Results for crystals of space group R-3m that contain platinum: mean nearest-neighbour distance, density and formation energy

Using MACE 0.3.16 at the MACE-MPA-0 level, we obtain the mean nearest-neighbour distance, density and formation energy of 17 crystals of space group R-3m that contain platinum, listed in the table.

```
crystal     mean nearest-neighbour distance (Å)  density (g/cm³)  formation energy (eV/atom)
Cu5Pt                                    2.4303            9.097                       0.334
PtIr                                     2.7631           21.555                       0.081
Pt4Os                                    2.7434           21.009                       0.039
AuPt                                     2.8329           19.500                       0.035
Mn3Fe5Pt2                                2.4611           10.827                       0.026
Ni3Pt                                    2.5116           12.378                       0.025
Fe5Ni3Pt2                                2.4763           10.822                       0.008
Fe4Pt                                    2.4927           10.782                      -0.060
HgPtO2                                   2.0324           11.432                      -0.192
Nb2FePt3                                 2.6589           14.301                      -0.333
Ni3PtSi8                                 2.3566            5.795                      -0.348
NiPtSi4                                  2.3880            6.756                      -0.353
PtTe                                     2.6282           11.120                      -0.395
Li4AlAgPt2                               2.5648            8.288                      -0.465
Ti2Co3Pt3                                2.6739           12.971                      -0.568
Hf2FePt3                                 2.6943           16.547                      -0.717
MgPtO2                                   1.9778            8.808                      -1.615
```

Among the crystals, PtIr reaches the highest density with 21.555 g/cm³, while Ni3PtSi8 shows the lowest density with 5.795 g/cm³. In most cases a larger mean nearest-neighbour distance comes with a higher density. Li4AlAgPt2 departs from this tendency. Its mean nearest-neighbour distance is larger than that of HgPtO2 (2.5648 Å against 2.0324 Å), but its density is lower (8.288 g/cm³ against 11.432 g/cm³). The 4 crystals that contain nickel have a mean density of 8.938 g/cm³, and the others have one of 13.557 g/cm³.